The table lists maximum lasting d-shell moment and maximum instantaneous d-shell moment for 15 crystals of two elements, calculated with PBEsol+DMFT in w2dynamics. The crystal structures were relaxed beforehand with PBEsol. The calculations assume a paramagnet at 600 K. Unlike the other values, the mean atomic mass is not computed. It is derived from the formula.

```
crystal   structure  max. lasting moment of a d shell (μB)  max. instantaneous moment of a d shell (μB)  mean atomic mass (u)
Co8Pt        I4/mmm                                  0.748                                         1.62                    74
NiH3           R-3c                                  0.030                                         0.96                    15
FeTe      rock salt                                  2.413                                         2.64                    92
In2Rh        I4/mcm                                  0.049                                         1.14                   111
Co3Rh    Cu3Au type                                  0.736                                         1.64                    70
NbSi2          Fddd                                  0.022                                         1.71                    50
CrB        I4_1/amd                                  0.160                                         1.86                    31
CoNi5          C2/m                                  1.286                                         1.75                    59
Al3Ni4       I4/mmm                                  0.078                                         0.96                    45
MoN          P6_3mc                                  0.096                                         1.65                    55
CoPt2        I4/mmm                                  1.314                                         1.80                   150
CrAu4          C2/m                                  4.327                                         4.41                   168
InNi3      P6_3/mmc                                  0.177                                         1.00                    73
AlFe7        I4/mmm                                  2.210                                         2.54                    52
Mn3Pt      P6_3/mmc                                  0.254                                         2.07                    90
```

Of the crystals listed, 4 contain nickel. Their mean maximum instantaneous d-shell moment is 1.17 μB, against 2.10 μB for the others. As a tendency, maximum instantaneous d-shell moment is larger in crystals whose maximum lasting d-shell moment is larger. InNi3 and NbSi2 depart from this. The maximum lasting d-shell moment of InNi3 is larger (0.177 μB against 0.022 μB), but its maximum instantaneous d-shell moment is smaller (1.00 μB against 1.71 μB).